The table lists the net spin moment per atom, density of states near the Fermi level and degree of spin polarisation near the Fermi level of 6 crystals that contain palladium, calculated with r2SCAN+rVV10 in the unnamed plane-wave code.

```
crystal             net moment per atom (μB)  DOS within 0.2 eV of the Fermi level (states/eV per atom)  degree of spin polarisation (%)
Fe4Co3Pd (Im-3m)                         2.3                                                        0.7                             60.7
MnFe3Pd2Pt2 (Pmmm)                       1.9                                                        0.6                             44.3
Co2Pd4Si3 (Amm2)                         0.2                                                        0.4                             43.4
Fe2PdPt5 (I4/mmm)                        1.2                                                        0.7                             30.0
Fe3Pd (Cu3Au type)                       2.3                                                        0.9                             73.7
MnCo5Pd2 (I4/mmm)                        1.8                                                        0.5                             50.2
```

Crystals with a higher density of states near the Fermi level mostly have a larger net spin moment per atom as well. The tendency does not hold for Fe2PdPt5 and MnFe3Pd2Pt2. With a density of states near the Fermi level of 0.7 states/eV per atom against 0.6 states/eV per atom, Fe2PdPt5 still has a net spin moment per atom of 1.2 μB, which is smaller than the 1.9 μB of MnFe3Pd2Pt2. Crystals that contain cobalt (3 of them) average 0.5 states/eV per atom in density of states near the Fermi level, compared with 0.7 states/eV per atom for the remaining entries. The highest density of states near the Fermi level in the table belongs to Fe3Pd (0.9 states/eV per atom), the lowest to Co2Pd4Si3 (0.4 states/eV per atom).